The table lists band gaps for 7 crystals of space group R3m, calculated with HSE12 in VASP 6.6.1. All crystals were first relaxed with r2SCAN, and the calculations were then performed on the relaxed structures. The mean atomic mass depends only on the formula of a crystal and is therefore not part of the calculated results.

```
crystal,band gap (eV),mean atomic mass (u)
Ga2In5Sb7,0.35,112
ZrHf2N2,0.00,95
InGaZnO4,3.47,45
AlGaB2N4,4.39,22
SrZrPI,0.00,84
In4CdP4Se,1.50,77
Ga2In5As7,0.61,88
```

In most pairs of crystals, the one with the higher mean atomic mass has the smaller band gap. The comparison of Ga2In5Sb7 with SrZrPI runs against the tendency: the mean atomic mass of Ga2In5Sb7 is higher (112 u against 84 u), whereas its band gap is larger (0.35 eV against 0.00 eV). The calculations describe the crystals as given, but they cannot show whether each one can be made, and some have so far existed only on paper.